## Calculated density of states near the Fermi level and substitution energy of point defects in crystals that contain cobalt

For 12 point defects in crystals that contain cobalt, the density of states near the Fermi level and substitution energy were calculated with PBE using Quantum ESPRESSO, and the results are given in the table.

| crystal | crystal structure | defect | DOS within 0.4 eV of the Fermi level (states/eV per atom) | substitution energy (eV) |
|---|---|---|---|---|
| MnCoSb | half-Heusler | Ag-doped, cell of 24 atoms | 0.6 | 1.1 |
| CoSi2 | fluorite | Cu-doped, cell of 24 atoms | 0.3 | 1.3 |
| CoSi | CsCl type | Ir-doped, cell of 32 atoms | 0.7 | 0.4 |
| Co3Ni2Si10 | Immm | Al-doped, cell of 30 atoms | 0.3 | 3.2 |
| CoNiSi4 | R-3m | Pt-doped, cell of 24 atoms | 0.2 | 0.0 |
| CoIr2Si6 | P-3m1 | As-doped, cell of 36 atoms | 0.4 | 0.8 |
| Li2FeCoP2 | P-4m2 | Na-doped, cell of 24 atoms | 0.3 | 0.9 |
| SrCo2As2 | I4/mmm | Pt-doped, cell of 25 atoms | 0.7 | -0.1 |
| Fe3Co2Ni | P-3m1 | Pt-doped, cell of 36 atoms | 1.0 | -0.2 |
| CoMoGe | P-62m | As-doped, cell of 27 atoms | 1.0 | -0.1 |
| NbCo2 | cubic Laves | Zr-doped, cell of 24 atoms | 1.6 | -0.4 |
| Al2Co | P2/m | Si-doped, cell of 24 atoms | 0.5 | 0.0 |

Crystals with a higher density of states near the Fermi level tend to have a lower substitution energy. One deviation is seen for Ag-doped MnCoSb compared with Pt-doped CoNiSi4: the density of states near the Fermi level is higher for Ag-doped MnCoSb (0.6 states/eV per atom) than for Pt-doped CoNiSi4 (0.2 states/eV per atom), whereas the substitution energy of Ag-doped MnCoSb (1.1 eV) is higher than that of Pt-doped CoNiSi4 (0.0 eV). The defects are treated as neutral, and their energies refer to atoms exchanged with the pure elements.